I calculated mean nearest-neighbour distance and density for 13 crystals that contain copper with LDA, using SIESTA 5.4.2. The results are collected in the table below. The mean atomic mass is given by the formula and was not part of the calculations. Volumes from LDA usually come out slightly smaller than measured, which makes the densities slightly too high.

\begin{tabular}{lrrr}
\hline
crystal & mean atomic mass (u) & mean nearest-neighbour distance (Å) & density (g/cm³) \\
\hline
AlCuO2 (R-3m) & 30.63 & 1.85 & 5.3 \\
ZnCu2O4 (I4\_1/a) & 36.64 & 1.86 & 6.6 \\
CuO (wurtzite) & 39.77 & 1.88 & 6.2 \\
Cu3S4 (Fd-3m) & 45.55 & 2.24 & 4.8 \\
Al3NiCuRu (Cmcm) & 50.71 & 2.44 & 6.7 \\
Al3NiCuRh (Cmcm) & 51.02 & 2.44 & 6.7 \\
CaZn3Cu2 (Cmmm) & 60.55 & 2.56 & 6.7 \\
CoCu (WC type) & 61.24 & 2.43 & 9.7 \\
Cu2ZnSnSe4 (I-42m) & 78.38 & 2.42 & 5.8 \\
CuAgBi2O4 (P-6m2) & 81.67 & 2.03 & 7.7 \\
TaCo2Cu (P4/mmm) & 90.59 & 2.49 & 13.0 \\
Cu3SbTe4 (I-42m) & 102.85 & 2.57 & 6.3 \\
InCu3Au3Sn (Pmm2) & 126.88 & 2.56 & 12.6 \\
\hline
\end{tabular}

I find the largest mean nearest-neighbour distance for Cu3SbTe4 (2.57 Å) and the smallest for AlCuO2 (1.85 Å). On the whole, a higher mean atomic mass goes with a larger mean nearest-neighbour distance in this table. This does not hold for CuAgBi2O4 and Al3NiCuRu. Although CuAgBi2O4 has the higher mean atomic mass (81.67 u against 50.71 u), its mean nearest-neighbour distance of 2.03 Å is smaller than that of Al3NiCuRu, 2.44 Å.